The minimum direct gaps of 6 crystals of space group R-3m that contain sulfur were calculated with PBEsol in CP2K, and the results are collected in the following table. All values refer to crystal structures that had been relaxed with r2SCAN in an earlier step. No calculation is needed for the mean atomic mass, which follows from the composition given by the formula.

| crystal | mean atomic mass (u) | minimum direct gap (eV) |
|---|---|---|
| KLuS2 | 70 | 3.022 |
| NaPt2S3 | 85 | 0.993 |
| CsPt2S3 | 103 | 1.278 |
| MgPb3S4 | 97 | 0.514 |
| RbPt2S3 | 95 | 1.237 |
| KPt2S3 | 88 | 1.180 |

The minimum direct gap ranges from 0.514 eV for MgPb3S4 to 3.022 eV for KLuS2. No clear relation between minimum direct gap and mean atomic mass is apparent in this table.